### Band gap and effective hole mass of crystals of space group R-3: calculated values

The table below lists the band gap and effective hole mass of 7 crystals of space group R-3. All values were calculated with PBE in VASP.

```
crystal	band gap (eV)	hole mass (mₑ)
AlInO3	2.397	1.94
TaAg2AsO6	1.310	1.85
AgNbO3	2.257	2.27
FeAgC2O6	0.306	2.33
La2GaInO6	3.058	1.62
ZrHgB2O6	2.291	1.10
La2ZrPbO6	2.617	0.94
```

The largest band gap in the table belongs to La2GaInO6, with 3.058 eV. The smallest band gap is that of FeAgC2O6, with 0.306 eV. In general, the band gap tends to be smaller where the effective hole mass is larger. A counterexample is provided by AlInO3 and TaAg2AsO6. With an effective hole mass of 1.94 mₑ, AlInO3 exceeds the 1.85 mₑ of TaAg2AsO6 in this respect, yet its band gap is larger: 2.397 eV, as opposed to 1.310 eV for TaAg2AsO6. The 3 crystals that contain silver have a mean band gap of 1.291 eV, while the remaining crystals have a mean of 2.591 eV.